Point defects in crystals that contain zirconium: defect formation energy, density of states near the Fermi level and maximum shift of a host atom

For 12 point defects in crystals that contain zirconium, I computed the defect formation energy, density of states near the Fermi level and maximum shift of a host atom with the unnamed code at the r2SCAN level, and the results are collected in the following table.

```
crystal      crystal structure                                                              defect  defect formation energy (eV)  DOS within 0.4 eV of the Fermi level (states/eV per atom)  max. shift of a host atom (Å)
ZrTiH2                    Pmmm                                        Ti vacancy, cell of 31 atoms                           2.8                                                        0.5                          0.123
Zr3TiNb2N6                  Cm                          Zr vacancy (site 3 of 3), cell of 23 atoms                           2.1                                                        0.3                          0.124
ZrTi3Si8                  Amm2                   Zr-on-Ti antisite (site 1 of 2), cell of 36 atoms                           0.0                                                        0.3                          0.080
ZrPt3Si4                    Pm                          Pt vacancy (site 1 of 3), cell of 31 atoms                           1.3                                                        0.4                          1.482
ZrTi3Mo4Si8                 C2                                    C interstitial, cell of 33 atoms                           0.9                                                        0.6                          0.239
Zr2TiTe6                     –  Zr-on-Te antisite (next to 2 Ti and 1 Zr), sheet, cell of 27 atoms                           2.7                                                        0.5                          0.423
ZrHf3Nb4N8               P-6m2                   Hf-on-Nb antisite (site 2 of 2), cell of 32 atoms                          -1.2                                                        0.4                          0.023
Zr3Hf2N5                  C2/m                          Zr vacancy (site 1 of 2), cell of 29 atoms                           2.0                                                        0.2                          0.118
Zr2Hf2TiN5                 R3m                                    H interstitial, cell of 41 atoms                           1.4                                                        0.3                          0.131
Zr3Ti3SiGe2              P-62m                                        Ge vacancy, cell of 26 atoms                           4.3                                                        0.7                          0.039
Zr5CuSn3              P6_3/mcm                                        Sn vacancy, cell of 35 atoms                           4.1                                                        0.8                          0.126
ZrHfCN                  P4/mmm                                    N interstitial, cell of 33 atoms                           2.9                                                        0.2                          0.234
```

In this table, the defect formation energy and the maximum shift of a host atom show no clear relation to each other.